The table lists the shear modulus, elastic constant C12, Debye temperature and elastic constant C44 of 8 crystals of three elements, all calculated with SG4 in VASP 6.6.1.

| crystal | structure | shear modulus (GPa) | C12 (GPa) | elastic Debye temperature (K) | C44 (GPa) |
|---|---|---|---|---|---|
| Hg3PbTe4 | P-43m | 4.4 | 32.9 | 78.2 | 4 |
| ScCuSe2 | I-42d | 5.4 | 58.0 | 126.8 | 4 |
| SrGeO3 | cubic perovskite | 127.0 | 111.1 | 665.3 | 149 |
| HfCdN2 | I4_1/amd | 93.9 | 169.5 | 425.9 | 102 |
| AlAgTe2 | P-4m2 | 15.2 | 30.3 | 180.8 | 20 |
| Ga2TeSe2 | I4_1md | 16.1 | 12.2 | 193.7 | 18 |
| BaGeO3 | cubic perovskite | 117.5 | 106.3 | 582.1 | 150 |
| CaGeO3 | cubic perovskite | 125.3 | 116.6 | 747.1 | 137 |

Of all entries, SrGeO3 shows the highest shear modulus and Hg3PbTe4 the lowest shear modulus. Crystals with a higher shear modulus mostly have a higher Debye temperature as well. Compare SrGeO3 with CaGeO3: a higher shear modulus for SrGeO3 (127.0 GPa against 125.3 GPa) comes with a lower Debye temperature (665.3 K against 747.1 K). Averaged over the 3 crystals that contain germanium, the shear modulus is 123.3 GPa. For the remaining crystals it is 27.0 GPa. The series CaGeO3 125.3 GPa, SrGeO3 127.0 GPa, BaGeO3 117.5 GPa replaces one element by the next one down its group. The shear modulus does not change in one direction along it.